The table lists maximum shift of a host atom, maximum gap near the Fermi level and defect formation energy for 11 point defects in crystals that contain arsenic. All values were obtained from PBEsol calculations in GPAW.

\begin{tabular}{lrrrrr}
\hline
crystal & crystal structure & defect & max. shift of a host atom (Å) & max. gap near the Fermi level (eV) & defect formation energy (eV) \\
\hline
B3SbAsP & P3m1 & As vacancy, cell of 23 atoms & 0.90 & 0.57 & 4.03 \\
Al2AsP & P-4m2 & As vacancy, cell of 31 atoms & 0.39 & 0.29 & 3.65 \\
Cu6Hg3As4S12 & R3 & Hg-on-As antisite (site 2 of 2), cell of 25 atoms & 0.36 & 0.28 & 0.87 \\
Al2GaAs3 & Imm2 & Al vacancy, cell of 29 atoms & 0.30 & 1.14 & 3.92 \\
GaAlAs2 & R3m & F interstitial, cell of 29 atoms & 0.29 & 0.82 & -2.39 \\
Ga3AlAs4 & Pmm2 & As vacancy (next to 4 Ga), cell of 31 atoms & 0.28 & 0.54 & 3.38 \\
AlAs & Imm2 & As-on-Al antisite, −1.6\% biaxial strain in the (110) plane, cell of 32 atoms & 0.18 & 0.27 & 3.12 \\
GaAs & wurtzite & Ga interstitial, cell of 37 atoms & 0.12 & 0.41 & 2.60 \\
LiMgAs & half-Heusler & Li interstitial, cell of 25 atoms & 0.10 & 1.15 & 0.59 \\
AlGa4As5 & I-4 & Li interstitial, cell of 31 atoms & 0.07 & 0.70 & 0.29 \\
AlGa2As3 & Imm2 & Ga-on-Al antisite, cell of 30 atoms & 0.01 & 0.77 & 0.23 \\
\hline
\end{tabular}

Crystals with a higher defect formation energy tend to have a larger maximum shift of a host atom as well. This does not hold for the As vacancy in Ga3AlAs4 and the Hg-on-As antisite in Cu6Hg3As4S12: the As vacancy in Ga3AlAs4 has the higher defect formation energy (3.38 eV against 0.87 eV), but its maximum shift of a host atom is smaller (0.28 Å against 0.36 Å). Among all entries, the As vacancy in B3SbAsP has the largest maximum shift of a host atom at 0.90 Å, while the Ga-on-Al antisite in AlGa2As3 has the smallest at 0.01 Å.